# Calculated band gap, electron affinity and ionisation energy of films with (110) faces

For 10 films with (110) faces, the table gives band gap, electron affinity and ionisation energy. The values come from PW91 calculations that I run in SIESTA. Before these calculations, PBE serves to relax the crystal structures.

```
crystal	crystal structure	film	band gap (eV)	electron affinity (eV)	ionisation energy (eV)
Rb2KCrF6(110)	Fm-3m	12.7 Å	2.0	2.0	4.035
Lu2Si2O7(110)	C2/m	10.6 Å	4.2	2.4	6.548
SiGe(110)	zinc blende	4.0 Å, H-capped	2.3	2.8	5.055
CsKTe3(110)	Cmc2_1	20.8 Å	0.5	3.6	4.168
InBi(110)	zinc blende	9.7 Å	0.2	3.8	4.022
GaSb(110)	zinc blende	8.8 Å	0.6	3.9	4.455
Ge(110)	Ia-3	7.5 Å, H-capped	0.5	4.0	4.491
InAs(110)	zinc blende	6.5 Å	0.6	4.3	4.873
AlP(110)	zinc blende	11.7 Å	1.3	4.3	5.612
NbBO4(110)	I4_1/amd	6.7 Å	2.6	5.2	7.785
```

The ionisation energy and the band gap mostly go together. A higher ionisation energy usually comes with a larger band gap. Compare Ge(110) with Rb2KCrF6(110). The ionisation energy is 4.491 eV for Ge(110) and 4.035 eV for Rb2KCrF6(110). The band gap is 0.5 eV and 2.0 eV. So Ge(110) has the higher ionisation energy and yet the smaller band gap. Compare Rb2KCrF6(110) and InBi(110). Their ionisation energy is nearly equal, 4.035 eV against 4.022 eV, yet the band gap is 2.0 eV for the one and 0.2 eV for the other. The band gap is largest for Lu2Si2O7(110), at 4.2 eV, and smallest for InBi(110), at 0.2 eV.